Using VASP 6.6.1 and the LDA method, we computed the volume per atom and density for 19 crystals that contain hafnium, and the table gathers them in one place. Only the mean atomic mass does not come from the calculations, since it is determined by the formula.

```
crystal                    mean atomic mass (u)  volume per atom (Å³)  density (g/cm³)
HfOs3 (Cu3Au type)                          187                  15.0             20.7
HfTaN2 (R-3m)                                97                  10.7             15.1
Hf3TaN4 (Pm-3m)                              97                  10.9             14.7
HfRu (CsCl type)                            140                  16.1             14.4
HfN (NiAs type)                              96                  11.1             14.4
HfN (rock salt)                              96                  11.1             14.4
HfRh3 (Cu3Au type)                          122                  14.4             14.0
HfRu3 (Cu3Au type)                          120                  14.5             13.8
Hf2N (P-6m2)                                124                  15.0             13.7
HfCo (CsCl type)                            119                  14.5             13.6
HfC (NiAs type)                              95                  11.9             13.2
HfO2 (Pnma)                                  70                   9.4             12.4
HfCd (P4/nmm)                               145                  19.9             12.1
HfZn (CsCl type)                            122                  16.7             12.1
HfGe (CsCl type)                            126                  17.6             11.9
HfB (NiAs type)                              95                  14.1             11.2
HfPbO3 (cubic perovskite)                    87                  13.5             10.7
HfN2 (rutile)                                69                  13.1              8.7
Li2HfN2 (P-3m1)                              44                   9.4              7.8
```

On average, the volume per atom is 11.6 Å³ for the 7 crystals that contain nitrogen and 14.8 Å³ for the remaining ones. As a rule of thumb, the mean atomic mass follows the volume per atom here. A crystal whose volume per atom is larger mostly has a mean atomic mass that is higher. Compare HfPbO3 and HfTaN2: the volume per atom is larger for HfPbO3 (13.5 Å³, against 10.7 Å³), while the mean atomic mass is lower (87 u, against 97 u).